Listed below are 6 crystals that contain hafnium with their formation energy and degree of spin polarisation near the Fermi level, calculated in VASP 6.6.1 at the PBE+D3(BJ) level.

| crystal | structure | formation energy (eV/atom) | degree of spin polarisation (%) |
|---|---|---|---|
| ZrHfVTe6 | P3m1 | -0.648 | 42 |
| HfVSnTe6 | P3m1 | -0.364 | 43 |
| HfVTe4 | P2/m | -0.531 | 56 |
| ZrHfVTe6 | Cm | -0.636 | 57 |
| HfVTe2Se2 | Pm | -0.752 | 60 |
| HfVSe3S | Pm | -1.027 | 71 |

HfVSnTe6 shows the highest formation energy in the table, -0.364 eV/atom. The lowest formation energy, -1.027 eV/atom, belongs to HfVSe3S. In most cases, a higher degree of spin polarisation near the Fermi level goes with a lower formation energy. The tendency does not hold for HfVTe4 compared with ZrHfVTe6 (P3m1). Although the degree of spin polarisation near the Fermi level of HfVTe4 is higher, at 56 % against 42 %, its formation energy of -0.531 eV/atom is higher than the -0.648 eV/atom of ZrHfVTe6 (P3m1).